**Computed formation energy, density and volume per atom for crystals that contain tin**

The table lists the formation energy, density and volume per atom of 13 crystals that contain tin, calculated with r2SCAN+rVV10 in the unnamed plane-wave code. The mean atomic mass is not a calculated result but follows directly from the chemical formula.

| crystal | mean atomic mass (u) | formation energy (eV/atom) | density (g/cm³) | volume per atom (Å³) |
|---|---|---|---|---|
| ZnSn4PbN2 (P-6m2) | 96.9 | 0.3285 | 7.9 | 20.41 |
| SnPb3Te4 (Pm-3m) | 156.3 | −0.4342 | 7.7 | 33.58 |
| Sn3PbTe4 (Pm-3m) | 134.2 | −0.3278 | 6.9 | 32.34 |
| SnSe2 (P6_3/mmc) | 92.2 | −0.1775 | 6.2 | 24.69 |
| ZnSn3O4 (Amm2) | 60.7 | −1.3671 | 5.9 | 17.06 |
| Zn3Sn5O8 (P4mm) | 57.4 | −1.3247 | 5.8 | 16.31 |
| SnSe2 (CdI2 type) | 92.2 | −0.4438 | 5.8 | 26.33 |
| MgZn2Sn5O8 (Pmm2) | 54.8 | −1.4846 | 5.5 | 16.45 |
| MgSn3O4 (Amm2) | 55.6 | −1.6932 | 5.4 | 17.08 |
| SnSe2 (Pa-3) | 92.2 | −0.2198 | 5.3 | 29.01 |
| Mg2ZnSn5O8 (Pmm2) | 52.2 | −1.6430 | 5.3 | 16.43 |
| SiGe2Sn3 (P3m1) | 88.2 | 0.0688 | 5.3 | 27.90 |
| Mg3Sn5O8 (P4mm) | 49.7 | −1.8042 | 5.0 | 16.56 |

The smallest volume per atom, 16.31 Å³, belongs to Zn3Sn5O8, and the largest, 33.58 Å³, to SnPb3Te4. Crystals with a higher mean atomic mass tend to have a larger volume per atom as well. The trend does not hold for ZnSn4PbN2 relative to SiGe2Sn3. The mean atomic mass is higher for ZnSn4PbN2 (96.9 u) than for SiGe2Sn3 (88.2 u), while the volume per atom is smaller for ZnSn4PbN2 (20.41 Å³) than for SiGe2Sn3 (27.90 Å³). Another counterexample concerns Zn3Sn5O8 and Mg3Sn5O8. Although Zn3Sn5O8 has the higher mean atomic mass of the two (57.4 u versus 49.7 u), its volume per atom is smaller (16.31 Å³ versus 16.56 Å³). Averaged over the 6 crystals that contain oxygen, the volume per atom is 16.65 Å³, against 27.75 Å³ for the rest.